**Table: volume per atom and density for crystals of two elements**

I calculated the volume per atom and density of 7 crystals of two elements with RPBE+D4 in VASP 6.6.1. The results are in the table. The mean atomic mass comes straight from the formula. It is not an output of the calculations.

| crystal | volume per atom (Å³) | mean atomic mass (u) | density (g/cm³) |
|---|---|---|---|
| BN (zinc blende) | 5.8 | 12.4 | 3.55 |
| BP (zinc blende) | 11.1 | 20.9 | 3.13 |
| CoO (R-3m) | 9.4 | 37.5 | 6.60 |
| BAs (zinc blende) | 13.2 | 42.9 | 5.38 |
| MoS2 (P6_3/mmc) | 16.7 | 53.4 | 5.31 |
| CdSe (zinc blende) | 28.7 | 95.7 | 5.53 |
| CsI (rock salt) | 62.2 | 129.9 | 3.47 |

In this set, CsI has the largest volume per atom: 62.2 Å³. BN lies at the other end, with 5.8 Å³. The mean atomic mass and the volume per atom tend to rise together in this table. A crystal with a higher mean atomic mass will most often have a larger volume per atom. A few may break the pattern. Not every pair follows the trend. For CoO the mean atomic mass is 37.5 u and the volume per atom is 9.4 Å³. For BP they are 20.9 u and 11.1 Å³. So CoO has the higher mean atomic mass, but its volume per atom is smaller. Compare two groups. Group one: the 3 crystals that contain boron, with a mean volume per atom of 10.0 Å³. Group two: the rest, with 29.2 Å³.